For 12 crystals that contain nickel I calculated the volume per atom and density with SevenNet-l3i5, using SevenNet 0.13.0, and collected the results below. The mean atomic mass column isn't a calculated result. It follows directly from the formula.

```
crystal            mean atomic mass (u)  volume per atom (Å³)  density (g/cm³)
CoNiPt2 (Pmmm)                      127                  13.4           15.694
Ni2RuGe (Heusler)                    73                  12.7            9.522
Ni3Pd3Si2Ge (P-6)                    69                  13.1            8.784
FeNi3 (Fm-3m)                        58                  11.1            8.658
CrFeNi2 (Pmmm)                       56                  11.1            8.455
Ni2H (R-3m)                          39                   7.8            8.351
Al3NiW (I4mm)                        65                  13.9            7.707
Ni6SiSe2 (I4mm)                      60                  13.1            7.597
Al8Ni6CuPt (Pmmm)                    52                  12.5            6.862
YNi2B2C (I4/mmm)                     40                  10.9            6.095
AlNi (R-3m)                          43                  12.5            5.680
CoNiSi4 (R-3m)                       38                  13.0            4.902
```

CoNiPt2 has the highest density in the table at 15.694 g/cm³, and CoNiSi4 the lowest at 4.902 g/cm³. Mean atomic mass and density tend to move together here. The crystals with a higher mean atomic mass mostly show a higher density. Compare Al8Ni6CuPt and Ni2H: Al8Ni6CuPt has a mean atomic mass of 52 u and Ni2H one of 39 u, so Al8Ni6CuPt has the higher mean atomic mass. Its density is lower, though: 6.862 g/cm³ for Al8Ni6CuPt, 8.351 g/cm³ for Ni2H. Although Al8Ni6CuPt has heavier atoms, it is less dense than Ni2H, because each atom takes up more room (12.5 Å³ versus 7.8 Å³). Density is the mean atomic mass divided by the volume per atom, so this accounts for the difference.